## Calculated Fermi velocity, mean nearest-neighbour distance and density for crystals that contain niobium

Below are 8 crystals that contain niobium. For each, the Fermi velocity, mean nearest-neighbour distance and density were calculated with PBE, using VASP.

| crystal | structure | mean Fermi velocity (×10⁵ m/s) | mean nearest-neighbour distance (Å) | density (g/cm³) |
|---|---|---|---|---|
| Nb2Si | antifluorite | 5.1 | 2.62 | 6.4 |
| TaNbW2 | P2/m | 5.5 | 2.80 | 15.7 |
| Nb2WMo | Cmm2 | 6.1 | 2.75 | 11.4 |
| TiNbMo2 | Cmmm | 3.8 | 2.72 | 8.4 |
| NbW2Mo | Pmmm | 7.5 | 2.77 | 14.0 |
| NbAlAgRu | I-4m2 | 3.2 | 2.71 | 8.5 |
| Nb3Mo | Fm-3m | 5.7 | 2.83 | 9.0 |
| TiNbCN | P3m1 | 2.4 | 2.21 | 6.4 |

The mean nearest-neighbour distance reaches its maximum for Nb3Mo and its minimum for TiNbCN. The two values are 2.83 Å and 2.21 Å. A trend is visible. Crystals with a larger mean nearest-neighbour distance mostly show a higher density. Nb3Mo is an exception. Its mean nearest-neighbour distance is larger than that of NbW2Mo (2.83 Å against 2.77 Å). Yet its density, 9.0 g/cm³, is lower than that of NbW2Mo, 14.0 g/cm³.